Using CP2K with PBE, I calculated the density of states near the Fermi level, density and mean nearest-neighbour distance of 8 crystals that contain silicon, as listed below. Unlike the other columns, the mean atomic mass came from the formula alone.

```json
[
  {"crystal": "ZrTaSiGe", "structure": "Pmn2_1", "DOS within 0.2 eV of the Fermi level (states/eV per atom)": 0.4, "density (g/cm³)": 8.76, "mean nearest-neighbour distance (Å)": 2.6551, "mean atomic mass (u)": 93},
  {"crystal": "MoSiGe", "structure": "Cm", "DOS within 0.2 eV of the Fermi level (states/eV per atom)": 0.1, "density (g/cm³)": 7.46, "mean nearest-neighbour distance (Å)": 2.6226, "mean atomic mass (u)": 66},
  {"crystal": "LiRh2Si2", "structure": "P4/mbm", "DOS within 0.2 eV of the Fermi level (states/eV per atom)": 0.2, "density (g/cm³)": 6.51, "mean nearest-neighbour distance (Å)": 2.5116, "mean atomic mass (u)": 54},
  {"crystal": "SrAg2Si2", "structure": "I4/mmm", "DOS within 0.2 eV of the Fermi level (states/eV per atom)": 0.3, "density (g/cm³)": 5.81, "mean nearest-neighbour distance (Å)": 2.6618, "mean atomic mass (u)": 72},
  {"crystal": "ZrVSi", "structure": "P4/nmm", "DOS within 0.2 eV of the Fermi level (states/eV per atom)": 0.5, "density (g/cm³)": 5.71, "mean nearest-neighbour distance (Å)": 2.6225, "mean atomic mass (u)": 57},
  {"crystal": "SrZrCu4Si4", "structure": "P4mm", "DOS within 0.2 eV of the Fermi level (states/eV per atom)": 0.3, "density (g/cm³)": 5.63, "mean nearest-neighbour distance (Å)": 2.4905, "mean atomic mass (u)": 55},
  {"crystal": "Y2InPdSi4", "structure": "P4/mmm", "DOS within 0.2 eV of the Fermi level (states/eV per atom)": 0.5, "density (g/cm³)": 5.61, "mean nearest-neighbour distance (Å)": 2.9197, "mean atomic mass (u)": 64},
  {"crystal": "NbSi2Ge2C", "structure": "Imm2", "DOS within 0.2 eV of the Fermi level (states/eV per atom)": 0.4, "density (g/cm³)": 4.68, "mean nearest-neighbour distance (Å)": 2.1850, "mean atomic mass (u)": 51}
]
```

There was a general tendency for a larger mean nearest-neighbour distance to go with a higher mean atomic mass. One exception was Y2InPdSi4: its mean nearest-neighbour distance was larger than that of ZrTaSiGe (2.9197 Å against 2.6551 Å), yet its mean atomic mass was lower (64 u against 93 u). In terms of mean nearest-neighbour distance, Y2InPdSi4 was at the top with 2.9197 Å and NbSi2Ge2C at the bottom with 2.1850 Å.

Some of these crystals exist only on paper, and calculations like these did not tell whether all of them can be made.